### Results of a calculation of volume per atom and minimum optical phonon frequency for crystals of two elements

For this numerical experiment the volume per atom and minimum optical phonon frequency of 15 crystals of two elements were calculated with PET-MAD-S 1.6, using UPET, and the results are collected in the following table.

| crystal | volume per atom (Å³) | min. optical phonon at Γ (cm⁻¹) |
|---|---|---|
| NaAs3 (R-3m) | 34.4 | -61 |
| Rb2S3 (Cmc2_1) | 30.6 | 45 |
| CaHg5 (F-43m) | 26.8 | -40 |
| PdSb2 (Pa-3) | 23.3 | 55 |
| Hf2S (P6_3/mmc) | 19.4 | 73 |
| ZnS2 (Pa-3) | 17.5 | 79 |
| TaW7 (P-4m2) | 16.4 | 106 |
| Sn3N4 (I-43d) | 15.0 | 80 |
| Y2O3 (R-3c) | 14.6 | 156 |
| Al2Cu (CdI2 type) | 14.2 | 157 |
| V3Pd2 (I4/mmm) | 13.9 | 105 |
| RhRu3 (P-6m2) | 13.6 | 115 |
| Cu2O (Pn-3m) | 12.7 | 65 |
| Sc2O3 (R-3c) | 11.7 | 207 |
| MgB2 (P6/mmm) | 9.4 | 326 |

The minimum optical phonon frequency of MgB2, 326 cm⁻¹, is the highest in the set, whereas that of NaAs3, -61 cm⁻¹, is the lowest. On the whole, the volume per atom is smaller where the minimum optical phonon frequency is higher, even if not every pair of crystals follows this pattern. Not all crystals follow the trend, as TaW7 and Cu2O show. The minimum optical phonon frequency is higher for TaW7 (106 cm⁻¹ versus 65 cm⁻¹), but the volume per atom of TaW7, 16.4 Å³, is larger than that of Cu2O, 12.7 Å³. Negative numbers in the following table of phonon frequencies represent imaginary frequencies. Their presence means that the structure is not stable in the form considered here.